## Calculated formation energies for crystals of space group Imm2 that contain germanium

For 17 crystals of space group Imm2 that contain germanium we calculated the formation energies with PBEsol, using GPAW, and the results are collected in the table below. The mean atomic mass listed in the table is taken from the formula rather than from the calculations.

| crystal | mean atomic mass (u) | formation energy (eV/atom) |
|---|---|---|
| Ge2SnC3 | 50.0 | 0.530 |
| Ge7C3 | 54.4 | 0.453 |
| SiGeC | 37.6 | 0.413 |
| Si2Ge3C | 47.7 | 0.341 |
| Ge9C | 66.6 | 0.210 |
| Ge2Sn3Pb | 118.1 | 0.102 |
| Si2Ge7Sn | 68.3 | 0.038 |
| W4SiGe7 | 106.0 | -0.083 |
| NiIr5Si3Ge3 | 110.2 | -0.238 |
| W5Si9Ge | 83.0 | -0.393 |
| TaW3Si7Ge | 83.5 | -0.399 |
| VW3Si7Ge | 72.6 | -0.410 |
| NbW3Si7Ge | 76.1 | -0.423 |
| CoNi3Si3Ge | 49.0 | -0.476 |
| Ba2SiGe3 | 86.8 | -0.508 |
| Sc2GeTeSeS2 | 61.9 | -1.186 |
| Mg2GeH2O5 | 20.3 | -1.930 |

At one end of the range sits Ge2SnC3, whose formation energy is 0.530 eV/atom, and at the other end sits Mg2GeH2O5, with -1.930 eV/atom. Within this table, the mean atomic mass and the formation energy show no clear relation to each other.

The 5 crystals that contain carbon have a mean formation energy of 0.389 eV/atom, compared with -0.492 eV/atom for the others. Along VW3Si7Ge -0.410 eV/atom, NbW3Si7Ge -0.423 eV/atom, TaW3Si7Ge -0.399 eV/atom, with only one element changing down its group, the formation energy shows no monotonic trend.